Comparison of minimum direct gap and density across crystals that contain oxygen

For 9 crystals that contain oxygen, the minimum direct gap and density were calculated with LDA in CP2K. The results follow. Mean atomic masses are taken from the formulas, not from the calculations.

```
crystal  structure  minimum direct gap (eV)  mean atomic mass (u)  density (g/cm³)
SiO2      I4_1/amd                    7.198                  20.0            3.944
CO2         P3_121                    6.391                  14.7            3.489
ZrO2      P4_2/mnm                    3.528                  41.1            5.494
RbGaO2       Fd-3m                    2.538                  46.8            4.358
Mg2SnO4     spinel                    2.444                  33.0            4.997
LaCuO2        R-3m                    2.437                  58.6            5.558
TiO2        rutile                    1.772                  26.6            4.395
AlGaO3      I4/mcm                    0.658                  28.9            5.279
Cd3SO6      P2_1/m                    0.174                  46.5            6.157
```

- SiO2 shows the largest minimum direct gap of the set, 7.198 eV, and Cd3SO6 the smallest, 0.174 eV.
- Where the density is higher, the minimum direct gap is mostly smaller.
- The trend does not hold for ZrO2 against TiO2. Although ZrO2 has a higher density, 5.494 g/cm³ compared with 4.395 g/cm³, its minimum direct gap of 3.528 eV is larger than the 1.772 eV of TiO2.
- A further exception is LaCuO2, which has a higher density than AlGaO3 (5.558 g/cm³ against 5.279 g/cm³), yet its minimum direct gap is larger: 2.437 eV against 0.658 eV.